# Calculated minimum direct gaps of crystals of space group C2/m

The table that follows gathers 7 crystals of space group C2/m together with their minimum direct gaps. The values are not measured but calculated, with r2SCAN as implemented in the unnamed plane-wave code. I did not relax the structures with the method used for the properties but beforehand, with r2SCAN+D3(BJ). Note that only the mean atomic mass is not calculated here: it is determined by the formula.

| crystal | mean atomic mass (u) | minimum direct gap (eV) |
|---|---|---|
| Nb2Sn3S10 | 58 | 0.323 |
| SbBr3O | 75 | 0.308 |
| Zr3Hf2S10 | 63 | 1.315 |
| ZrHf2Te2S4 | 92 | 1.071 |
| TaBr3O | 87 | 2.289 |
| NbBr3O | 70 | 1.798 |
| H4C9N2O | 10 | 1.770 |

I have looked for a pattern linking minimum direct gap and mean atomic mass in these data and found none that is clear.